Computed work function and density of states near the Fermi level of films with (110) faces

The table lists the work function and density of states near the Fermi level of 9 films with (110) faces, which we calculate with LDA in Quantum ESPRESSO 7.5. The structures come from a prior relaxation with PBE.

```
crystal,crystal structure,film,work function (eV),DOS within 0.2 eV of the Fermi level (states/eV per atom)
Pt(110),fcc,5.6 Å,5.8,2.0
Al2PtIr(110),P4/mmm,8.2 Å,5.3,0.5
TaAlRu2(110),P4/mmm,4.4 Å,4.9,0.9
Nb(110),bcc,14.0 Å,4.7,1.4
LiGa2Ru(110),Heusler,10.7 Å,4.4,0.5
TiTaNiRu(110),–,"9 Å, Ni at the surface",4.3,1.1
TaNbC2(110),P4/mmm,11.2 Å,4.0,0.4
HfN(110),rock salt,19.3 Å,3.9,0.4
LaC2(110),I4/mmm,11.2 Å,2.7,0.4
```

The work function spans from 2.7 eV for LaC2(110) to 5.8 eV for Pt(110). The table shows a tendency for the work function to increase with the density of states near the Fermi level. TiTaNiRu(110) departs from this tendency. Its density of states near the Fermi level is higher than that of Al2PtIr(110) (1.1 states/eV per atom against 0.5 states/eV per atom), but its work function is smaller (4.3 eV against 5.3 eV).